Calculated Debye temperature, effective electron mass, bulk modulus and longitudinal speed of sound of crystals of space group R-3m

For 8 crystals of space group R-3m, the Debye temperature, effective electron mass, bulk modulus and longitudinal speed of sound were calculated in the unnamed plane-wave code with PBE. The results are tabulated here.

| crystal | elastic Debye temperature (K) | electron mass (mₑ) | bulk modulus (GPa) | longitudinal speed of sound (km/s) |
|---|---|---|---|---|
| SrPbCl4 | 185.6 | 0.775 | 35.3 | 3.53 |
| AgHF2 | 151.9 | 0.578 | 36.8 | 3.27 |
| ScAlN2 | 912.7 | 0.363 | 219.3 | 10.01 |
| Sc3Zn2GaO8 | 571.5 | 0.322 | 150.6 | 7.27 |
| Sn2Se3S | 218.3 | 0.310 | 32.4 | 3.40 |
| GaInN2 | 404.0 | 0.266 | 177.5 | 5.71 |
| Mg3ZnSn2O8 | 509.0 | 0.236 | 142.1 | 6.63 |
| LiBiTe2 | 174.7 | 0.155 | 30.1 | 2.86 |

Range of the bulk modulus: from 30.1 GPa for LiBiTe2 to 219.3 GPa for ScAlN2. A higher longitudinal speed of sound mostly goes with a higher bulk modulus in this table. One case against the trend: for SrPbCl4 the longitudinal speed of sound is 3.53 km/s and the bulk modulus is 35.3 GPa, for AgHF2 the longitudinal speed of sound is 3.27 km/s and the bulk modulus is 36.8 GPa. The higher longitudinal speed of sound here comes with the lower bulk modulus.